Crystals of space group Cm: minimum direct gaps

Below are calculated values of minimum direct gaps for 13 crystals of space group Cm. The calculations used WC in ABINIT. The geometries used here come from an earlier relaxation with PBEsol. The mean atomic mass needs no calculation. The formula fixes it.

<table>
<tr><th>crystal</th><th>mean atomic mass (u)</th><th>minimum direct gap (eV)</th></tr>
<tr><td>MgZn3O4</td><td>36</td><td>1.3</td></tr>
<tr><td>Sc2GaBiO6</td><td>46</td><td>2.4</td></tr>
<tr><td>Zn3SnO4</td><td>47</td><td>1.5</td></tr>
<tr><td>AlGaIn2S5O</td><td>50</td><td>0.7</td></tr>
<tr><td>AlGa3As2P2</td><td>56</td><td>1.0</td></tr>
<tr><td>Lu2AlGaS5O</td><td>62</td><td>0.9</td></tr>
<tr><td>Sn4Se3S5</td><td>73</td><td>0.6</td></tr>
<tr><td>Ge2TeS</td><td>76</td><td>0.4</td></tr>
<tr><td>CsSrBr3</td><td>92</td><td>4.5</td></tr>
<tr><td>RbGeI2Br</td><td>98</td><td>0.8</td></tr>
<tr><td>CsGeI2Br</td><td>108</td><td>0.7</td></tr>
<tr><td>CsSrI3</td><td>120</td><td>4.0</td></tr>
<tr><td>TlGeI2Br</td><td>122</td><td>0.9</td></tr>
</table>

In this set, the mean atomic mass does not follow the minimum direct gap in any clear way. The 3 crystals that contain caesium have a mean minimum direct gap of 3.1 eV. The others have a mean of 1.1 eV.